# Calculated density of states near the Fermi level, net spin moment per atom and work function for films with (110) faces

Calculations with AM05, performed in SIESTA 5.4.2, provide the density of states near the Fermi level, net spin moment per atom and work function of the 7 films with (110) faces tabulated below. The crystal structures had been relaxed with PBE beforehand.

```
crystal,crystal structure,film,DOS within 0.2 eV of the Fermi level (states/eV per atom),net moment per atom (μB),work function (eV)
Fe5Ni4Pt(110),Pmmm,8.4 Å,0.918,1.712,4.8
Fe2NiRu(110),P4/mmm,8.4 Å,1.515,1.627,4.6
Fe2CoNi(110),P4/mmm,6.2 Å,0.952,2.038,4.5
FeNi2(110),I4/mmm,3.6 Å,1.230,1.464,4.5
FePd(110),P4/mmm,3.8 Å,1.097,1.739,4.4
MnGa(110),P4/mmm,5.8 Å,0.889,1.541,4.4
Mn3Zn2Al(110),P4/mmm,3.9 Å,0.926,1.820,3.9
```

The net spin moment per atom ranges from 1.464 μB for FeNi2(110) to 2.038 μB for Fe2CoNi(110). No clear relation between work function and net spin moment per atom can be seen in this table.